Below are 16 crystals that contain strontium with their density and elastic constant C33. The values come from calculations with MACE-MPA-0, run in MACE.

| crystal | structure | density (g/cm³) | C33 (GPa) |
|---|---|---|---|
| Sr3Al2O6 | I4/mmm | 4.71 | 218.4 |
| Sr2ZrPbO6 | P4/m | 6.35 | 267.9 |
| Sr2VBiO6 | P4/mmm | 6.07 | 256.1 |
| SrMgTe2 | P4/mmm | 4.61 | 80.1 |
| SrMnSn2 | I4/mmm | 5.51 | 37.6 |
| SrPI | I4mm | 4.06 | 28.1 |
| BaSrTaSnO6 | P4/mmm | 7.08 | 150.4 |
| Sr4TaNbAl2O12 | I4/mmm | 5.79 | 233.8 |
| SrNiWAs2 | I-4m2 | 7.83 | 91.0 |
| Sr4Bi2O | I4/mmm | 5.81 | 76.7 |
| SrMgS2 | P4/mmm | 3.12 | 117.1 |
| Sr2ZrNbO6 | P4/m | 5.42 | 321.4 |
| SrTiAl2O6 | P-3m1 | 4.11 | 305.9 |
| SrHfRu2Si2 | P4mm | 7.17 | 99.0 |
| BaSr2Nb3O9 | P4/mmm | 5.90 | 317.3 |
| Sr2NbSnO6 | P4/m | 5.83 | 254.5 |

In this table, the density does not follow the elastic constant C33 in any clear way. The largest value of the density is 7.83 g/cm³, for SrNiWAs2. The smallest is 3.12 g/cm³, for SrMgS2.